Calculated bulk modulus and minimum optical phonon frequency of crystals of space group P2/m

For this screening we calculated the bulk modulus and minimum optical phonon frequency of 11 crystals of space group P2/m using PET-MAD-S 1.6+D3(BJ) as implemented in UPET, and the results are collected in the table. The mean atomic mass in the table is not a calculated result but follows directly from each formula.

| crystal | bulk modulus (GPa) | min. optical phonon at Γ (cm⁻¹) | mean atomic mass (u) |
|---|---|---|---|
| YSc2AlN4 | 189.77 | −136.41 | 32.7 |
| MgZnCl4 | 27.83 | 96.08 | 38.6 |
| Na3Li3I2Cl4 | 28.77 | 46.74 | 40.4 |
| GeSnS4 | 41.67 | 89.50 | 53.3 |
| ZrSnS4 | 35.37 | 61.37 | 56.4 |
| ScAg2AsS4 | 78.34 | −102.41 | 58.0 |
| ScAg2BiS4 | 73.05 | 35.40 | 74.7 |
| ScSbTeSe2 | 32.39 | 57.67 | 90.5 |
| SbAsTeSe2 | 36.71 | −78.60 | 96.4 |
| HfPtSe4 | 36.14 | −49.13 | 114.9 |
| BiSbTe3 | 28.16 | 39.15 | 142.7 |

On the whole, the minimum optical phonon frequency and the bulk modulus run against each other: where the minimum optical phonon frequency is higher, the bulk modulus tends to be lower. Compare GeSnS4 with BiSbTe3: the minimum optical phonon frequency is higher for GeSnS4 (89.50 cm⁻¹ against 39.15 cm⁻¹), while the bulk modulus is higher (41.67 GPa against 28.16 GPa). Among these crystals, YSc2AlN4 has the highest bulk modulus, at 189.77 GPa, while MgZnCl4 has the lowest bulk modulus, at 27.83 GPa. Splitting the table helps here: crystals that contain scandium (4 of them) average 93.39 GPa in bulk modulus, the remaining ones 33.52 GPa.

The table lists the phonon frequencies, with imaginary frequencies written as negative numbers. An imaginary frequency means the structure would not stay in this form.